The table lists the substitution energy, distance to the site's neighbours and maximum gap near the Fermi level of 19 phosphorus-doped crystals. All values were calculated with PBE in the unnamed plane-wave code.

```
crystal,crystal structure,defect,substitution energy (eV),mean distance to neighbours (Å),max. gap near the Fermi level (eV)
Al2O3,R-3c,"P-doped, cell of 40 atoms",9.815,2.21,2.515
ZnS,R3m,"P-doped, cell of 30 atoms",2.312,2.33,1.761
LaGd3O6,Pm,"P-doped, cell of 30 atoms",5.508,3.01,1.754
RbNaH2O2,Pm,"P-doped, +1% biaxial strain in the (001) plane, cell of 36 atoms",4.215,1.43,1.576
Zn6SeS5,Cm,"P-doped, cell of 24 atoms",2.214,2.33,1.540
Ga2O3,C2/m,"P-doped, cell of 30 atoms",5.752,2.10,1.319
KBiTe2,R-3m,"P-doped, −0.8% biaxial strain in the (0001) plane, cell of 28 atoms",1.889,3.17,1.071
V2Cd2O7,C2/m,"P-doped, cell of 33 atoms",5.959,2.25,0.966
Zr3Hf2S10,–,"P-doped, sheet, cell of 30 atoms",2.692,2.58,0.900
Zn3Cd3Se2S4,P3m1,"P-doped, cell of 36 atoms",2.238,2.46,0.898
ZnCdSeS,Pmm2,"P-doped, cell of 32 atoms",2.105,2.42,0.894
ScInSiGeO7,P1,"P-doped, cell of 33 atoms",5.120,2.25,0.875
SrAg4PbO4,C2,"P-doped, cell of 30 atoms",2.528,2.32,0.814
Si2SnC3,Cm,"P-doped, cell of 24 atoms",1.868,1.88,0.807
PtSn2Se2S4,–,"P-doped, sheet, cell of 27 atoms",1.175,2.44,0.801
TiSiC2,Cm,"P-doped, cell of 40 atoms",1.298,2.27,0.619
ZrPdSn,half-Heusler,"P-doped, cell of 24 atoms",0.550,2.66,0.488
Si7Ge,Pm,"P-doped, cell of 32 atoms",0.273,2.37,0.377
PbSe,rock salt,"P-doped, cell of 32 atoms",1.878,2.98,0.265
```

On the whole, the substitution energy and the maximum gap near the Fermi level rise together, though not in every case. Compare P-doped V2Cd2O7 and P-doped ZnS. The substitution energy is 5.959 eV for P-doped V2Cd2O7 and 2.312 eV for P-doped ZnS, so P-doped V2Cd2O7 has the higher substitution energy. Still, its maximum gap near the Fermi level of 0.966 eV is smaller than the 1.761 eV of P-doped ZnS. P-doped ScInSiGeO7 and P-doped Zn6SeS5 break the pattern too. With 5.120 eV, P-doped ScInSiGeO7 has the higher substitution energy of the two, while P-doped Zn6SeS5 has 2.214 eV. Even so, P-doped ScInSiGeO7 has the smaller maximum gap near the Fermi level: 0.875 eV, compared with 1.540 eV for P-doped Zn6SeS5. The 7 crystals that contain oxygen have a mean substitution energy of 5.557 eV, the rest one of 1.708 eV. P-doped Al2O3 has the highest substitution energy in the table, at 9.815 eV. P-doped Si7Ge has the lowest substitution energy, at 0.273 eV. Each defect is neutral, and any atom that is added or removed comes from or goes to the pure element.